The table covers 12 films that contain oxygen. Its columns give the electron affinity, minimum direct gap and ionisation energy, computed with LDA+U in SIESTA. Structural relaxation was done first, with PBEsol, not with the method used for the values here.

| crystal | crystal structure | film | electron affinity (eV) | minimum direct gap (eV) | ionisation energy (eV) |
|---|---|---|---|---|---|
| Sr2ZrTiO6(100) | I4/m | 5.6 Å | 1.41 | 3.974 | 5.3 |
| MgTi2O5(001) | Cmcm | 5.0 Å | 3.00 | 3.350 | 6.1 |
| MgTiO3(11-20) | R-3 | 5.1 Å | 3.49 | 3.473 | 6.9 |
| TiO2(110) | I4_1/amd | 4.0 Å | 3.85 | 2.275 | 6.1 |
| ZrTiO4(100) | I-4m2 | 5.8 Å | 3.96 | 3.011 | 6.7 |
| HfTiO4(110) | Pmc2_1 | 10.7 Å | 4.10 | 3.428 | 7.5 |
| YVO4(110) | I4_1/amd | 5.0 Å | 4.40 | 3.242 | 7.6 |
| Cu2O(111) | Pn-3m | 4.9 Å | 4.77 | 1.129 | 5.8 |
| MgV2O6(110) | C2/m | 6.5 Å | 4.86 | 2.733 | 7.6 |
| TaVO5(010) | P2_1/m | 7.4 Å | 4.99 | 1.821 | 6.7 |
| TiGeO4(010) | Cmmm | 12.9 Å | 6.33 | 1.584 | 7.9 |
| TiSiO4(010) | Cmmm | 9.5 Å | 6.76 | 0.863 | 7.6 |

Here minimum direct gap and electron affinity mostly move in opposite directions. A larger minimum direct gap usually comes with a smaller electron affinity. Compare YVO4(110) and TiO2(110). YVO4(110) has the larger minimum direct gap, 3.242 eV against 2.275 eV. But its electron affinity, 4.40 eV, is larger than the 3.85 eV of TiO2(110).

Likewise, compare TaVO5(010) with Cu2O(111). With 1.821 eV, TaVO5(010) has the larger minimum direct gap, while Cu2O(111) has 1.129 eV. Still, the electron affinity of TaVO5(010) is larger: 4.99 eV, whereas Cu2O(111) has 4.77 eV. The minimum direct gap ranges from 0.863 eV for TiSiO4(010) to 3.974 eV for Sr2ZrTiO6(100).